### Table of gap between filled and empty levels and maximum shift of a host atom for oxygen vacancies

Calculations with PBEsol in VASP yield the gap between filled and empty levels and maximum shift of a host atom of the 9 oxygen vacancies in the table.

| crystal | crystal structure | defect | gap between filled and empty levels (eV) | max. shift of a host atom (Å) |
|---|---|---|---|---|
| SnSiO4 | Cmmm | O vacancy (3-fold site), +0.8% biaxial strain in the (001) plane, cell of 23 atoms | 2.192 | 0.2 |
| Ta2O5 | C2/m | O vacancy (site 3 of 3), cell of 27 atoms | 0.555 | 0.3 |
| SiO2 | C2 | O vacancy (site 4 of 5), cell of 23 atoms | 4.791 | 0.3 |
| Ba2HfTiO6 | Amm2 | O vacancy (next to 1 Ti), cell of 29 atoms | 0.000 | 0.3 |
| YTaGe2O8 | I-4m2 | O vacancy (site 1 of 2), cell of 35 atoms | 2.539 | 0.4 |
| Mg4ZnO5 | C2/m | O vacancy (next to 5 Mg and 1 Zn), cell of 29 atoms | 2.751 | 0.4 |
| MgZn2Cd3O6 | P3m1 | O vacancy (site 4 of 6), cell of 35 atoms | 0.000 | 0.5 |
| B3BiO6 | C2 | O vacancy (site 2 of 3), cell of 29 atoms | 2.911 | 0.6 |
| Ge3PbO8 | Immm | O vacancy (site 1 of 3), cell of 23 atoms | 1.020 | 0.9 |

Across these crystals, the maximum shift of a host atom gives no clear indication of the gap between filled and empty levels. The maximum shift of a host atom of the O vacancy in Ge3PbO8, 0.9 Å, is the largest in the table, and that of the O vacancy in SnSiO4, 0.2 Å, is the smallest.